## A table of net spin moment per atom, formation energy and lattice parameter a for crystals of space group Immm that contain germanium

This table shows the net spin moment per atom, formation energy and lattice parameter a of 8 crystals of space group Immm that contain germanium. None of the values is measured: all were calculated in VASP 6.6.1 with PBE+U.

```
crystal,net moment per atom (μB),formation energy (eV/atom),a (Å)
LaEuCo2Ge4,0.85,-0.489,4.29
Gd3Ag4Ge4,0.00,-0.517,4.39
LaGdCu2Ge4,0.00,-0.547,4.38
GdMnGe2,1.16,-0.466,5.60
Gd3Zn4Ge4,2.00,-0.475,4.33
Gd3Ga5Ni2Ge4,1.53,-0.494,4.13
Gd3Ga5Pt2Ge4,0.00,-0.547,4.23
EuPtGe2,1.76,-0.733,4.54
```

No clear connection between the net spin moment per atom and the lattice parameter a can be seen among the crystals listed. The lattice parameter a ranges from 4.13 Å for Gd3Ga5Ni2Ge4 to 5.60 Å for GdMnGe2.

It should be kept in mind that these calculations say nothing about whether every crystal here can be made. Some are known only as calculated structures.